# Calculated elastic constant C12, formation energy and Poisson's ratio for crystals that contain thallium

This memo covers 9 crystals that contain thallium. For each one the table gives the elastic constant C12, formation energy and Poisson's ratio, calculated with r2SCAN in VASP 6.6.1.

```
crystal         structure  C12 (GPa)  formation energy (eV/atom)  Poisson's ratio
TlAgS2              I-42d         50                     -0.2282             0.39
TlCl            rock salt          9                     -1.1575             0.36
TlPbBr3  cubic perovskite          7                     -1.0439             0.35
TlCuSe2             P-4m2         31                     -0.2995             0.34
TlCuS2              P-4m2         34                     -0.3208             0.34
TlCuTe2             P-4m2         27                     -0.1751             0.33
InTlS2             I4/mcm         16                     -0.6872             0.30
AlTlSb2             P-4m2         20                     -0.0667             0.28
InTlTe2            I4/mcm         16                     -0.4925             0.26
```

TlAgS2 has the highest elastic constant C12 in the table, at 50 GPa, and TlPbBr3 the lowest elastic constant C12, at 7 GPa. I see a tendency for the elastic constant C12 to follow the formation energy: where the formation energy is higher, the elastic constant C12 is mostly higher too. I find that AlTlSb2 and TlCuS2 break the tendency. AlTlSb2 has the higher formation energy (-0.0667 eV/atom to -0.3208 eV/atom), while its elastic constant C12, 20 GPa, is lower than that of TlCuS2, 34 GPa.